The mean nearest-neighbour distance and surface energy of 9 films with (100) faces follow. They were calculated with SevenNet, using SevenNet-0.

| crystal | crystal structure | film | mean nearest-neighbour distance (Å) | surface energy (J/m²) |
|---|---|---|---|---|
| ZrTiO4(100) | C2/m | 6.1 Å | 1.9114 | 0.5 |
| HfCoNiSi2(100) | I-4m2 | 5.5 Å | 2.3515 | 2.0 |
| WMo5(100) | C2/m | 15.4 Å | 2.5796 | 2.8 |
| Sc3Ga2N5(100) | C2/m | 10.4 Å | 2.0973 | 1.3 |
| Al2Ga3Sb2As3(100) | I-4m2 | 4.2 Å | 2.4779 | 0.4 |
| TaMoN(100) | P4/nmm | 7.7 Å | 2.1203 | 2.5 |
| LiFeP(100) | P4/nmm | 3.7 Å | 2.2560 | 1.3 |
| AgTe2Se(100) | I4/mmm | 11.7 Å | 2.8201 | 0.1 |
| TaNb4Ru5(100) | C2/m | 6.6 Å | 2.5803 | 1.7 |

The surface energy ranges from 0.1 J/m² for AgTe2Se(100) to 2.8 J/m² for WMo5(100). Sorting by surface energy gives no clear order in the mean nearest-neighbour distance.